For 14 crystals of three elements, the table shows mean nearest-neighbour distance and elastic constant C12. These are results of PET-OMat-S calculations run in UPET 0.3.1. The mean atomic mass comes from the formula, not from the calculations.

```
crystal,mean nearest-neighbour distance (Å),mean atomic mass (u),C12 (GPa)
SrCa2As2 (P-3m1),3.0077,64,28.78
Ag2AuPd (P-6m2),2.8587,130,103.07
Ga2TeS2 (I4/mmm),2.7006,66,253.53
Ti3NiRh2 (P-3m1),2.6372,68,158.60
Li2IBr (R3m),2.6048,55,12.02
Al3Cu2Rh (P4/mmm),2.5901,52,140.37
ScTaFe4 (P6_3mc),2.5544,75,50.11
Ga6CoCu (P-6m2),2.5417,68,126.88
PrNi2Si3 (P6/mmm),2.5264,57,104.34
Mg3SeS2 (I-4m2),2.4944,36,28.36
Co3PdSi4 (R3),2.3445,49,141.02
SmAuO3 (cubic perovskite),2.2349,79,90.60
WAsO4 (I4_1/a),2.0638,54,104.75
Na2PtO6 (R-3),1.7328,37,48.62
```

Knowing the mean atomic mass of a crystal in this table says little about its elastic constant C12.